Calculations with PBE+U in VASP 6.6.1 gave the net spin moment per atom and volume per atom of the 16 crystals of three elements listed here. The mean atomic mass followed from the formula and was not part of the calculated results.

| crystal | structure | mean atomic mass (u) | net moment per atom (μB) | volume per atom (Å³) |
|---|---|---|---|---|
| Na5FeF8 | R-3m | 23.06 | 0.357 | 14.9 |
| Na3V5O14 | P31m | 24.89 | 0.000 | 15.1 |
| Mg3Mn2O6 | R-3c | 25.34 | 0.182 | 10.6 |
| MnFe2O5 | Cmcm | 30.83 | 1.625 | 11.5 |
| LiCo11O17 | R3m | 31.97 | 0.204 | 11.3 |
| Ga4Ni2O9 | Pbam | 36.02 | 0.133 | 13.2 |
| CsMn4O8 | I4/m | 36.97 | 1.000 | 12.0 |
| VRu2O6 | C2/c | 38.79 | 0.150 | 10.8 |
| VCu8O6 | P6_3cm | 43.69 | 0.067 | 12.8 |
| MnTl2F6 | P4_2/mnm | 64.19 | 0.477 | 17.4 |
| Gd2Al3Co | P6_3/mmc | 75.73 | 2.467 | 19.2 |
| Cs2EuAs5 | Cmc2_1 | 99.05 | 0.000 | 34.0 |
| Gd2Ir3Si5 | Ibam | 103.16 | 0.000 | 16.9 |
| GdAl3Pt2 | P6/mmm | 104.73 | 0.400 | 18.1 |
| EuMnIn4 | Pmma | 111.03 | 0.722 | 25.0 |
| Gd5In4Pd2 | Pbam | 132.58 | 3.371 | 25.4 |

Of the entries, 4 contain gadolinium. Their mean net spin moment per atom was 1.560 μB, compared with 0.410 μB for the others. In these results, net spin moment per atom and mean atomic mass did not appear to be related in any clear way.